# Results for point defects in crystals that contain lithium: maximum atomic spin moment and gap between filled and empty levels

Calculated values of maximum atomic spin moment and gap between filled and empty levels are reported here for 11 point defects in crystals that contain lithium. All calculations used PBE0 as implemented in VASP. The geometries were taken from a previous relaxation with PBEsol.

| crystal | crystal structure | defect | max. spin moment of an atom (μB) | gap between filled and empty levels (eV) |
|---|---|---|---|---|
| LiAl10CuO16 | P2/m | Zn-doped, cell of 28 atoms | 0.742 | 4.3 |
| Li8TiO6 | P6_3cm | F interstitial, cell of 31 atoms | 0.488 | 4.0 |
| Li3BN2 | I4_1/amd | B vacancy, cell of 23 atoms | 0.339 | 2.5 |
| LiI | wurtzite | Se-doped, cell of 36 atoms | 0.488 | 2.4 |
| LiAlS2 | R3m | Pb-doped, cell of 28 atoms | 0.295 | 1.7 |
| Cs4LiFeBr8 | P4/mmm | Cs vacancy, cell of 27 atoms | 3.062 | 1.1 |
| Li4AgF5 | C2/m | Li vacancy (5-fold site), cell of 29 atoms | 0.299 | 1.1 |
| SrLi3GaTe4 | P-43m | Hg-doped, cell of 36 atoms | 0.069 | 1.0 |
| LiO | P6_3/mmc | Li vacancy (site 1 of 2), cell of 31 atoms | 0.067 | 0.0 |
| Li2O | antifluorite | Li vacancy, cell of 47 atoms | 0.102 | 0.0 |
| Na3Li3CdBr8 | C2/m | Li vacancy (site 2 of 2), cell of 29 atoms | 0.113 | 0.0 |

The Cs vacancy in Cs4LiFeBr8 has the largest maximum atomic spin moment, at 3.062 μB. The Li vacancy in LiO has the smallest, at 0.067 μB. Where the gap between filled and empty levels is larger, the maximum atomic spin moment is usually larger too. The tendency does not hold for the B vacancy in Li3BN2 compared with the Cs vacancy in Cs4LiFeBr8. With gap between filled and empty levels values of 2.5 eV and 1.1 eV, their maximum atomic spin moments are 0.339 μB and 3.062 μB, so the maximum atomic spin moment of the B vacancy in Li3BN2 is smaller.